We consider 8 crystals that contain aluminium. Their net spin moments per atom were computed in VASP at the PBE level and are listed below. The column for mean atomic mass is taken from the formula alone, not from the calculations.

| crystal | structure | mean atomic mass (u) | net moment per atom (μB) |
|---|---|---|---|
| AlCo2O4 | spinel | 29.83 | 1.0 |
| Mn2Al8Ge | P2_1/c | 36.21 | 0.0 |
| Cr3Al2B | P4_132 | 36.79 | 0.1 |
| V6Al2Fe4B | Fd-3m | 45.68 | 0.0 |
| Mn2AlGa | Pmmm | 51.65 | 1.2 |
| La16Al9Fe4 | Amm2 | 92.72 | 0.0 |
| VAlBi | P3_112 | 95.63 | 0.2 |
| Lu5Cr2Al2In2 | Pbam | 114.77 | 0.6 |

Here the net spin moment per atom does not follow the mean atomic mass in any clear way.